A table of density of states near the Fermi level and work function for films with (001) faces

The 16 films with (001) faces in the table were treated with r2SCAN+rVV10 in VASP 6.6.1, and their density of states near the Fermi level and work function are given as calculated. Before these calculations, the geometries were relaxed with PBEsol.

| crystal | crystal structure | film | DOS within 0.2 eV of the Fermi level (states/eV per atom) | work function (eV) |
|---|---|---|---|---|
| YSb(001) | rock salt | 15.3 Å | 0.090 | 4.2 |
| Cu(001) | fcc | 14.3 Å | 0.271 | 4.6 |
| Al2Cu(001) | P2/m | 19.6 Å | 0.318 | 4.4 |
| Pt2SiGe(001) | – | 7 Å, Ge at the surface | 0.335 | 4.9 |
| Pd3B(001) | Pnma | 4.8 Å | 0.342 | 4.9 |
| AuSb2(001) | Pa-3 | 10.0 Å | 0.344 | 4.4 |
| Hf2NbN3(001) | Cmcm | 4.5 Å | 0.434 | 3.2 |
| NbPS(001) | Immm | 6.0 Å | 0.454 | 5.1 |
| AlMoB(001) | Cmcm | 7.7 Å | 0.460 | 4.5 |
| Ti3Nb2N5(001) | Immm | 15.2 Å | 0.468 | 3.4 |
| GaPd2(001) | Pnma | 3.9 Å | 0.540 | 4.7 |
| ReSi(001) | P2_13 | 4.8 Å | 0.546 | 4.9 |
| Ni3Bi4(001) | C2/m | 16.3 Å | 0.553 | 4.3 |
| CuS2(001) | Pa-3 | 8.6 Å | 0.557 | 5.3 |
| Ti2N(001) | rutile | 4.5 Å | 1.021 | 3.5 |
| Ti3Sn(001) | Cmcm | 7.0 Å | 1.611 | 4.3 |

Between the work function and the density of states near the Fermi level of these crystals there is no clear connection. Splitting the table into the 3 crystals that contain titanium and the rest gives a mean density of states near the Fermi level of 1.033 states/eV per atom for the first group and 0.403 states/eV per atom for the second. At the top of the density of states near the Fermi level scale stands Ti3Sn(001) with 1.611 states/eV per atom, at the bottom YSb(001) with 0.090 states/eV per atom.